Calculated minimum optical phonon frequency, mean nearest-neighbour distance, formation energy and maximum zone-centre phonon frequency without LO shift of crystals that contain cadmium

Using MACE 0.3.16 at the MACE-MPA-0 level, we obtain the minimum optical phonon frequency, mean nearest-neighbour distance, formation energy and maximum zone-centre phonon frequency without LO shift of 16 crystals that contain cadmium, listed in the table.

| crystal | structure | min. optical phonon at Γ (cm⁻¹) | mean nearest-neighbour distance (Å) | formation energy (eV/atom) | max. phonon at Γ, no LO shift (cm⁻¹) |
|---|---|---|---|---|---|
| ZnCdSi4O10 | Amm2 | 75.73 | 1.752 | -2.31 | 910 |
| Cd4SiGeO8 | P2/m | 79.03 | 2.006 | -1.61 | 682 |
| Zn2CdCuO4 | P3m1 | 37.54 | 2.019 | -1.15 | 485 |
| LiCdAgSiS4 | I-4 | 45.38 | 2.296 | -0.72 | 471 |
| NaCdAgSiS4 | I-4 | 42.81 | 2.336 | -0.67 | 467 |
| BeCd4Se5 | I-4 | 48.45 | 2.472 | -0.64 | 420 |
| Mg4CdTeS4 | R3m | 27.81 | 2.515 | -1.12 | 364 |
| MgZnCd2S4 | P3m1 | 32.62 | 2.452 | -0.86 | 340 |
| Mg2ZnCdTe4 | Pm | 31.29 | 2.766 | -0.69 | 241 |
| Cd4Hg2Se3S3 | P-3m1 | -112.08 | 2.808 | -0.31 | 215 |
| Mn2ZnCdSe4 | Pm | 36.71 | 2.548 | -0.55 | 196 |
| CdHgAsCl | P3m1 | -27.18 | 2.628 | -0.29 | 195 |
| ZnInCdNi | P4mm | 69.51 | 2.777 | 0.06 | 168 |
| ThCdIr | P-62m | 40.53 | 2.903 | -0.60 | 165 |
| CdAuSn | P6_3/mmc | 17.89 | 2.964 | -0.05 | 121 |
| CdPb4Te5 | C2/m | 31.59 | 3.187 | -0.40 | 106 |

The maximum zone-centre phonon frequency without LO shift and the formation energy tend to run in opposite directions: where the maximum zone-centre phonon frequency without LO shift is higher, the formation energy is usually lower. A case that does not fit is the comparison of NaCdAgSiS4 (maximum zone-centre phonon frequency without LO shift 467 cm⁻¹, formation energy -0.67 eV/atom) with MgZnCd2S4 (maximum zone-centre phonon frequency without LO shift 340 cm⁻¹, formation energy -0.86 eV/atom), where the higher maximum zone-centre phonon frequency without LO shift is accompanied by a higher formation energy. Cd4Hg2Se3S3 and ThCdIr contradict the tendency too. The maximum zone-centre phonon frequency without LO shift is 215 cm⁻¹ for Cd4Hg2Se3S3 and 165 cm⁻¹ for ThCdIr, so Cd4Hg2Se3S3 has the higher maximum zone-centre phonon frequency without LO shift, yet the formation energy of Cd4Hg2Se3S3, at -0.31 eV/atom, is higher than the value of -0.60 eV/atom for ThCdIr. Averaging over the 3 crystals that contain oxygen, we obtain a formation energy of -1.69 eV/atom. The remaining crystals average -0.53 eV/atom. Each negative frequency in the table represents an imaginary phonon frequency. Its presence tells us that the structure, in this form, is not stable.